### Table of outward shift of the neighbours, gap between filled and empty levels and maximum shift of a host atom for point defects in crystals that contain sulfur

The following table holds calculated outward shift of the neighbours, gap between filled and empty levels and maximum shift of a host atom for 11 point defects in crystals that contain sulfur. The calculations used PBEsol and were run in GPAW.

```json
[
  {"crystal": "LiAlS2", "crystal structure": "R3m", "defect": "Al vacancy, cell of 27 atoms", "mean outward shift of neighbours (Å)": 0.0, "gap between filled and empty levels (eV)": 0.47, "max. shift of a host atom (Å)": 1.7},
  {"crystal": "SnSeS", "crystal structure": "C2", "defect": "Sn vacancy (next to 2 S and 4 Se), cell of 23 atoms", "mean outward shift of neighbours (Å)": -0.1, "gap between filled and empty levels (eV)": 0.38, "max. shift of a host atom (Å)": 1.5},
  {"crystal": "FePS3", "crystal structure": "–", "defect": "P vacancy, sheet, cell of 29 atoms", "mean outward shift of neighbours (Å)": -0.4, "gap between filled and empty levels (eV)": 0.29, "max. shift of a host atom (Å)": 1.0},
  {"crystal": "GeS2", "crystal structure": "I-42d", "defect": "S vacancy, cell of 29 atoms", "mean outward shift of neighbours (Å)": -0.3, "gap between filled and empty levels (eV)": 1.77, "max. shift of a host atom (Å)": 0.5},
  {"crystal": "Ga2CS", "crystal structure": "Cm", "defect": "S-on-C antisite, +3.6% biaxial strain in the (10-10) plane, cell of 32 atoms", "mean outward shift of neighbours (Å)": 0.4, "gap between filled and empty levels (eV)": 0.00, "max. shift of a host atom (Å)": 0.4},
  {"crystal": "B2CS", "crystal structure": "R3m", "defect": "S-on-C antisite, cell of 28 atoms", "mean outward shift of neighbours (Å)": 0.3, "gap between filled and empty levels (eV)": 0.00, "max. shift of a host atom (Å)": 0.3},
  {"crystal": "CdZnS2", "crystal structure": "P3m1", "defect": "Cd vacancy (site 2 of 3), cell of 35 atoms", "mean outward shift of neighbours (Å)": -0.2, "gap between filled and empty levels (eV)": 0.00, "max. shift of a host atom (Å)": 0.2},
  {"crystal": "Ge3TeSeS", "crystal structure": "Cm", "defect": "Ge-on-Se antisite, cell of 24 atoms", "mean outward shift of neighbours (Å)": -0.1, "gap between filled and empty levels (eV)": 0.00, "max. shift of a host atom (Å)": 0.2},
  {"crystal": "Zn3CdS4", "crystal structure": "P3m1", "defect": "Cd-on-Zn antisite (site 1 of 3), cell of 32 atoms", "mean outward shift of neighbours (Å)": 0.1, "gap between filled and empty levels (eV)": 1.51, "max. shift of a host atom (Å)": 0.2},
  {"crystal": "Ga6Te3SeS2", "crystal structure": "–", "defect": "Te-on-S antisite, sheet, cell of 36 atoms", "mean outward shift of neighbours (Å)": 0.1, "gap between filled and empty levels (eV)": 1.09, "max. shift of a host atom (Å)": 0.1},
  {"crystal": "Zn3BeSeS3", "crystal structure": "P3m1", "defect": "Se-on-S antisite (site 2 of 3), cell of 32 atoms", "mean outward shift of neighbours (Å)": 0.1, "gap between filled and empty levels (eV)": 1.98, "max. shift of a host atom (Å)": 0.1}
]
```

The table shows no clear relation between maximum shift of a host atom and gap between filled and empty levels.